Take 13 crystals of space group R3. Their mean nearest-neighbour distance and elastic constant C12 were worked out with PBEsol in the unnamed code, and that is what the table shows.

<table>
<tr><th>crystal</th><th>mean nearest-neighbour distance (Å)</th><th>C12 (GPa)</th></tr>
<tr><td>ZnCdSn2O6</td><td>2.0608</td><td>135</td></tr>
<tr><td>Ti2AlCuO6</td><td>1.8968</td><td>190</td></tr>
<tr><td>AlGa2InO6</td><td>1.9362</td><td>167</td></tr>
<tr><td>Co3IrSi4</td><td>2.3248</td><td>174</td></tr>
<tr><td>AlGaO3</td><td>1.8817</td><td>149</td></tr>
<tr><td>ScAlGa2O6</td><td>1.9205</td><td>173</td></tr>
<tr><td>GaInO3</td><td>2.0024</td><td>136</td></tr>
<tr><td>Ru4Si3Ge</td><td>2.3948</td><td>153</td></tr>
<tr><td>Cd2GeSnO6</td><td>1.9843</td><td>148</td></tr>
<tr><td>Cd6Se5S</td><td>2.5871</td><td>45</td></tr>
<tr><td>Hg6Se5S</td><td>2.6049</td><td>46</td></tr>
<tr><td>SrZnSn2O6</td><td>2.0854</td><td>125</td></tr>
<tr><td>Mg2TiGeSe6</td><td>2.5393</td><td>63</td></tr>
</table>

Hg6Se5S comes out with the largest mean nearest-neighbour distance in the table, 2.6049 Å, while AlGaO3 has the smallest, 1.8817 Å. On the whole, the higher the elastic constant C12, the smaller the mean nearest-neighbour distance, as a rule rather than without fail. An exception is Co3IrSi4: its elastic constant C12 is higher than that of AlGaO3 (174 GPa against 149 GPa), yet its mean nearest-neighbour distance is larger (2.3248 Å against 1.8817 Å).